This table holds calculated density of states near the Fermi level and defect formation energy for 12 point defects in crystals that contain aluminium. The calculations used PBE and were run in GPAW 26.7.0.

| crystal | crystal structure | defect | DOS within 0.4 eV of the Fermi level (states/eV per atom) | defect formation energy (eV) |
|---|---|---|---|---|
| Al5InAs6 | P-3m1 | F interstitial, cell of 37 atoms | 0.22 | -2.7 |
| GaAl3As4 | P2/m | Al-on-Ga antisite, cell of 32 atoms | 0.31 | -0.6 |
| AlGaSe3 | R-3 | Al interstitial, cell of 31 atoms | 0.20 | 0.2 |
| Ti2AlGa | Pmmm | Al-on-Ti antisite, cell of 32 atoms | 0.76 | 0.4 |
| Al3In | I4/mmm | In-on-Al antisite (site 1 of 2), cell of 36 atoms | 0.45 | 0.4 |
| MgAl2 | Cmmm | Al vacancy (site 3 of 3), cell of 35 atoms | 0.43 | 0.7 |
| AlInTe2 | R-3m | Al-on-Te antisite, cell of 28 atoms | 0.25 | 1.7 |
| CaAl2GeC | P3m1 | Ca vacancy, cell of 29 atoms | 0.17 | 2.0 |
| TaNbAl6 | P4/mmm | Al vacancy (next to 8 Al and 4 Ta), cell of 31 atoms | 0.30 | 2.1 |
| Al4CuIrRu2 | Pmmm | Al vacancy (next to 4 Cu and 4 Ru), cell of 31 atoms | 0.28 | 2.2 |
| LuAl8Cu4 | I4/mmm | Lu-on-Cu antisite, cell of 26 atoms | 0.38 | 2.3 |
| Nb2AlC | P6_3/mmc | C vacancy, cell of 31 atoms | 0.44 | 2.6 |

Of all crystals listed, the Al-on-Ti antisite in Ti2AlGa has the highest density of states near the Fermi level (0.76 states/eV per atom) and the Ca vacancy in CaAl2GeC the lowest (0.17 states/eV per atom). We find no clear trend of the density of states near the Fermi level with the defect formation energy in this set.